### Point defects in crystals that contain carbon: defect formation energy, gap between filled and empty levels and outward shift of the neighbours

A table of 6 point defects in crystals that contain carbon is given below, with the defect formation energy, gap between filled and empty levels and outward shift of the neighbours of each. These quantities were computed with PBEsol, and Quantum ESPRESSO 7.5 was used for the calculations.

\begin{tabular}{lrrrrr}
\hline
crystal & crystal structure & defect & defect formation energy (eV) & gap between filled and empty levels (eV) & mean outward shift of neighbours (Å) \\
\hline
Si2CSO & Cc & O vacancy, cell of 29 atoms & 4.997 & 1.9 & -0.235 \\
SiC & P6\_3mc & Si-on-C antisite (site 1 of 3), cell of 48 atoms & 5.088 & 0.4 & 0.233 \\
ZrSiC2 & R3m & C-on-Zr antisite, +3.6\% biaxial strain in the (0001) plane, cell of 28 atoms & 4.473 & 0.2 & -0.283 \\
Si2CN4 & Aea2 & Si vacancy, cell of 27 atoms & 12.066 & 0.1 & 0.200 \\
Al2CS & Cm & Al vacancy (3-fold site), −1.6\% biaxial strain in the (11-20) plane, cell of 31 atoms & 6.145 & 0.0 & 0.300 \\
Nb2SeCO2 & P2\_1 & Nb vacancy (next to 2 C and 2 O), cell of 23 atoms & 3.686 & 0.0 & 0.257 \\
\hline
\end{tabular}

Of all crystals in the table, the Al vacancy in Al2CS has the largest outward shift of the neighbours, 0.300 Å, while the C-on-Zr antisite in ZrSiC2 has the smallest outward shift of the neighbours, -0.283 Å. In general, the gap between filled and empty levels tends to be smaller where the outward shift of the neighbours is larger. This is a tendency, not a strict rule. The trend does not hold everywhere. Compared with the C-on-Zr antisite in ZrSiC2, the O vacancy in Si2CSO has a larger outward shift of the neighbours (-0.235 Å against -0.283 Å), but its gap between filled and empty levels is larger (1.9 eV against 0.2 eV).

The defect energies are given for neutral defects, with atoms exchanged with the pure elements.